The minimum direct gaps of crystals that contain arsenic

Calculations with PBE, run in Quantum ESPRESSO, supply the minimum direct gaps of the 16 crystals that contain arsenic in the table. Unlike the other columns, the mean atomic mass needs no calculation, since the formula fixes it.

<table>
<tr><th>crystal</th><th>structure</th><th>minimum direct gap (eV)</th><th>mean atomic mass (u)</th></tr>
<tr><td>SbAsTe2S</td><td>C2/m</td><td>0.4</td><td>97</td></tr>
<tr><td>In7AsP6</td><td>Imm2</td><td>0.2</td><td>76</td></tr>
<tr><td>Ca3Zn6BiAs3P2</td><td>P31m</td><td>0.3</td><td>67</td></tr>
<tr><td>Ga3AlAs4</td><td>P-43m</td><td>0.5</td><td>67</td></tr>
<tr><td>Cu6Hg3As4S12</td><td>R3</td><td>0.2</td><td>67</td></tr>
<tr><td>NaHgAsS3</td><td>Cc</td><td>1.8</td><td>66</td></tr>
<tr><td>AuSn2AsO6</td><td>Pmm2</td><td>0.5</td><td>61</td></tr>
<tr><td>LaAsO3</td><td>P2_1/m</td><td>2.7</td><td>52</td></tr>
<tr><td>Al6GaAs6P</td><td>Imm2</td><td>1.4</td><td>51</td></tr>
<tr><td>Al3Ga2As3P2</td><td>R3m</td><td>1.0</td><td>51</td></tr>
<tr><td>TlAsF6</td><td>R-3</td><td>4.5</td><td>49</td></tr>
<tr><td>TaAsO5</td><td>Pnma</td><td>3.1</td><td>48</td></tr>
<tr><td>Al3Ga3AsP5</td><td>P1</td><td>1.6</td><td>43</td></tr>
<tr><td>SiSbAsO7</td><td>P6_3</td><td>2.2</td><td>34</td></tr>
<tr><td>Li3AlMo2As2O14</td><td>P-1</td><td>2.8</td><td>28</td></tr>
<tr><td>B3As3N8</td><td>Pm</td><td>1.0</td><td>26</td></tr>
</table>

The mean atomic mass and the minimum direct gap mostly move in opposite directions in this table. Compare LaAsO3 with B3As3N8: the mean atomic mass of LaAsO3, 52 u, exceeds that of B3As3N8, 26 u, yet the minimum direct gap of LaAsO3, 2.7 eV, is larger than the 1.0 eV of B3As3N8. The comparison of NaHgAsS3 with Al3Ga2As3P2 gives a further counterexample. Here NaHgAsS3 has the higher mean atomic mass (66 u against 51 u), and its minimum direct gap nonetheless is larger (1.8 eV against 1.0 eV).

Whether all of these crystals can be made is a question that calculations of this kind do not answer, and some of them exist only on paper.